For each of 17 crystals that contain selenium, formation energy, volume per atom and minimum direct gap are given. These were obtained with r2SCAN, run in GPAW 26.7.0.

```
crystal        structure  formation energy (eV/atom)  volume per atom (Å³)  minimum direct gap (eV)
MgSe           rock salt                       −1.46                  20.5                      3.5
MgSe           NiAs type                       −1.45                  20.6                      3.3
ZnCu2SnSe3S           P1                       −0.50                  22.3                      0.2
InCuSeS              P-4                       −0.61                  22.9                      0.2
AlGaSe2           I4/mcm                       −0.68                  23.6                      0.4
ZnCd2SeS2          I-4m2                       −0.83                  24.2                      1.5
Cd4Hg2SeS5          P3m1                       −0.63                  26.2                      0.4
In5CuSe4S4          Cmm2                       −0.69                  26.5                      0.5
ZnCd3Se4              Pm                       −0.77                  27.1                      1.1
Mg4As2Se           P-6m2                       −0.78                  27.2                      1.2
MgPb2TeSe2        I4/mmm                       −0.78                  28.3                      1.3
Y2CdSe4           spinel                       −1.80                  28.8                      1.1
In2CuAgTe2Se2         C2                       −0.44                  29.0                      0.2
Mg4Te3Se           P-4m2                       −1.15                  31.7                      2.8
CdHgTeSe            Pmm2                       −0.44                  32.2                      0.2
HgPbSeS             Pmm2                       −0.32                  32.6                      1.2
Ca4Te3Se           P-4m2                       −1.74                  37.7                      3.1
```

A mean minimum direct gap of 2.4 eV is found for the 5 crystals that contain magnesium, against 0.8 eV for the rest. A tendency is seen: as the minimum direct gap rises, the formation energy mostly falls. Compare HgPbSeS (minimum direct gap 1.2 eV, formation energy −0.32 eV/atom) with AlGaSe2 (minimum direct gap 0.4 eV, formation energy −0.68 eV/atom). HgPbSeS has the larger minimum direct gap, yet the higher formation energy.